We calculate the density and volume per atom of 11 crystals of space group I4/mmm that contain hydrogen with PBE, using the unnamed code, and collect the results below. The formula alone sets the mean atomic mass, so this column is not a calculated result.

```
crystal  mean atomic mass (u)  density (g/cm³)  volume per atom (Å³)
SnH                     59.86             6.38                 15.57
TaH4                    37.00             5.89                 10.42
In2SiH2                 51.95             5.11                 16.89
SnH5                    20.62             3.85                  8.90
Sr2NbH4                 38.88             3.64                 17.74
MgZrH4                  19.93             3.51                  9.44
ZrH5                    16.04             3.11                  8.56
Al3H2                   16.59             2.44                 11.31
NbH8                    11.22             2.35                  7.94
MgH4                     5.67             1.53                  6.15
Ca3H                    30.31             1.48                 34.04
```

Ca3H has the largest volume per atom in the table, at 34.04 Å³, and MgH4 the smallest, at 6.15 Å³. Crystals with a larger volume per atom mostly have a higher mean atomic mass as well. One exception is Ca3H compared with SnH. Its volume per atom is larger (34.04 Å³ against 15.57 Å³), while its mean atomic mass is lower (30.31 u against 59.86 u).